Below, 6 crystals of four elements are compared by their band gap, minimum optical phonon frequency and volume per atom, each calculated with r2SCAN+D3(BJ) as implemented in the unnamed plane-wave code.

```
crystal,structure,band gap (eV),min. optical phonon at Γ (cm⁻¹),volume per atom (Å³)
H2C11OF4,P-1,1.931,35.0,10.50
H2C4SN,P2_1/c,3.089,35.7,11.49
CaCdC2O6,R-3,4.321,89.7,11.75
InGaZnO4,R3m,1.797,89.9,11.55
Si2GeSn3N8,Cm,1.668,105.6,10.88
CaMgC2O6,R-3,5.887,151.8,10.53
```

At one end of the range sits CaMgC2O6, with a minimum optical phonon frequency of 151.8 cm⁻¹. At the other end is H2C11OF4, with 35.0 cm⁻¹. Within this table, the minimum optical phonon frequency and the band gap show no clear relation to each other. With a minimum optical phonon frequency of 89.7 cm⁻¹ for CaCdC2O6 and 89.9 cm⁻¹ for InGaZnO4, the two are almost alike in this respect, but their band gap is quite different: 4.321 eV against 1.797 eV.